## Table of volume per atom and band gap for crystals of space group Fm-3m

Here we give the volume per atom and band gap of 10 crystals of space group Fm-3m. The values come from PBE calculations in GPAW 26.7.0.

```
crystal    volume per atom (Å³)  band gap (eV)
KNaZn2F6                  13.67            3.4
K3ScI6                    48.13            2.3
CsTlF3                    23.07            2.2
Na2TaNbO6                 12.56            1.9
ZrNiF6                    16.37            1.7
TaAg3                     17.48            0.0
LiZn3                     14.34            0.0
BaSrNb2O6                 13.67            0.0
AgPb3                     28.43            0.0
Ga3Au                     18.65            0.0
```

The band gap averages 2.4 eV over the 3 crystals that contain fluorine. Over the other crystals it averages 0.6 eV. The band gap does not follow the volume per atom in any clear way here. PBE usually gives band gaps that are smaller than the measured values.